# Table of minimum direct gap, electron affinity, surface energy and mean nearest-neighbour distance, films with (11-20) faces that contain phosphorus

The table lists minimum direct gap, electron affinity, surface energy and mean nearest-neighbour distance for 10 films with (11-20) faces that contain phosphorus, calculated with LDA in GPAW.

```
crystal,crystal structure,film,minimum direct gap (eV),electron affinity (eV),surface energy (J/m²),mean nearest-neighbour distance (Å)
Ba2PCl(11-20),R-3m,11.4 Å,0.68,2.56,0.71,3.068
BaCuP(11-20),P6_3/mmc,6.1 Å,0.40,3.05,0.92,2.529
Al2PN(11-20),P3m1,3.4 Å,2.70,3.32,0.58,1.900
Al2GaAsP2(11-20),P3m1,3.9 Å,2.06,4.01,0.80,2.304
GaP(11-20),wurtzite,3.8 Å,1.92,4.11,0.76,2.285
AlInAsP(11-20),R3m,10.1 Å,1.19,4.57,0.74,2.415
ZnCdPF(11-20),P-6m2,6.1 Å,1.35,4.71,0.51,2.252
AlP(11-20),wurtzite,5.8 Å,1.45,4.71,1.06,2.317
BP(11-20),wurtzite,7.9 Å,1.52,4.84,2.03,1.891
Ga2AsP(11-20),R3m,5.9 Å,0.47,5.19,0.92,2.363
```

Mean nearest-neighbour distance is largest for Ba2PCl(11-20), at 3.068 Å, and smallest for BP(11-20), at 1.891 Å. In most pairs of crystals, the one with the larger mean nearest-neighbour distance has the smaller minimum direct gap. Compare Al2GaAsP2(11-20) and ZnCdPF(11-20): mean nearest-neighbour distance is 2.304 Å and 2.252 Å, minimum direct gap is 2.06 eV and 1.35 eV. So Al2GaAsP2(11-20) has the larger mean nearest-neighbour distance but the larger minimum direct gap. Al2PN(11-20) and BP(11-20) have nearly the same mean nearest-neighbour distance (1.900 Å, 1.891 Å) but clearly different minimum direct gap (2.70 eV, 1.52 eV).